# Summary of density of states at the Fermi level and maximum zone-centre phonon frequency without LO shift for crystals of two elements

The table below lists the density of states at the Fermi level and maximum zone-centre phonon frequency without LO shift of 6 crystals of two elements, as calculated with r2SCAN in VASP.

```
crystal              DOS at the Fermi level (states/eV per atom)  max. phonon at Γ, no LO shift (cm⁻¹)
GePb (zinc blende)                                         0.140                                   183
GeSn (I-4m2)                                               0.403                                   242
RuSi2 (fluorite)                                           0.793                                   266
HfCo2 (cubic Laves)                                        0.423                                   324
TaN (rock salt)                                            0.408                                   376
ScAs (rock salt)                                           0.107                                   232
```

The data indicate that density of states at the Fermi level and maximum zone-centre phonon frequency without LO shift tend to increase together. A higher density of states at the Fermi level is mostly accompanied by a higher maximum zone-centre phonon frequency without LO shift. One exception is RuSi2, compared with TaN. Although the density of states at the Fermi level of RuSi2 is higher (0.793 states/eV per atom against 0.408 states/eV per atom), its maximum zone-centre phonon frequency without LO shift (266 cm⁻¹) is lower than that of TaN (376 cm⁻¹). The highest density of states at the Fermi level in the table belongs to RuSi2 (0.793 states/eV per atom). The lowest belongs to ScAs (0.107 states/eV per atom).